## Point defects in crystals that contain nickel: maximum atomic spin moment and density of states near the Fermi level

The table below lists the maximum atomic spin moment and density of states near the Fermi level of 8 point defects in crystals that contain nickel, all calculated with WC in GPAW 26.7.0. The crystal structures were relaxed beforehand with PBEsol, not with the method used for these values.

```
crystal    crystal structure    defect  max. spin moment of an atom (μB)  DOS within 0.4 eV of the Fermi level (states/eV per atom)
FeNiPdPt                Pmmm    25% Ga                               3.1                                                        0.8
Fe3Co2Ni7               Pmmm  14.3% Au                               2.8                                                        0.9
Co3NiSi4              P4/mmm  16.7% Fe                               1.0                                                        0.6
Ni7Ag                  Fm-3m  14.3% Co                               1.7                                                        1.4
MnCo4Ni3               P-4m2    25% Fe                               2.6                                                        1.2
Al3NiPtRh               P4mm  16.7% Fe                               2.8                                                        0.5
MnNi6Pd               P4/mmm  16.7% Zn                               3.0                                                        1.3
Fe2NiPd               P4/mmm    25% Co                               2.7                                                        0.9
```

For these crystals, knowing the maximum atomic spin moment doesn't tell you much about the density of states near the Fermi level. Of all the entries, Co3NiSi4 with 16.7% Fe has the smallest maximum atomic spin moment (1.0 μB), while FeNiPdPt with 25% Ga has the largest (3.1 μB). Among the 3 crystals that contain palladium, the mean maximum atomic spin moment is 2.9 μB. The remaining crystals give 2.2 μB.